Computed electron affinity, minimum direct gap and ionisation energy for films that contain tin

The table below lists the electron affinity, minimum direct gap and ionisation energy of 6 films that contain tin. All values were calculated with PBEsol+D3(BJ) in GPAW. The calculations used structures that had previously been relaxed with PBE.

| crystal | crystal structure | film | electron affinity (eV) | minimum direct gap (eV) | ionisation energy (eV) |
|---|---|---|---|---|---|
| SnO2(100) | Pbcn | 9.6 Å | 6.934 | 1.12 | 7.958 |
| Rb2SnO2(100) | P2_12_12_1 | 11.8 Å | 0.901 | 1.92 | 2.821 |
| SnSiO4(010) | Cmmm | 6.5 Å | 6.042 | 1.55 | 7.571 |
| Ge2Sn2C(010) | Cm | 5.9 Å | 3.955 | 0.39 | 4.347 |
| SnSe2(001) | Fd-3m | 5.5 Å | 4.723 | 0.76 | 5.261 |
| Mg2ZnSnO4(001) | – | 9 Å, Sn at the surface | 2.770 | 2.40 | 4.617 |

Crystals with a higher ionisation energy generally also had a larger electron affinity. This did not hold for Mg2ZnSnO4(001) and Ge2Sn2C(010). The ionisation energy of Mg2ZnSnO4(001), 4.617 eV, exceeded that of Ge2Sn2C(010), 4.347 eV, but the electron affinity of Mg2ZnSnO4(001) was smaller, at 2.770 eV against 3.955 eV. Among these crystals, Rb2SnO2(100) had the lowest ionisation energy (2.821 eV) and SnO2(100) the highest (7.958 eV).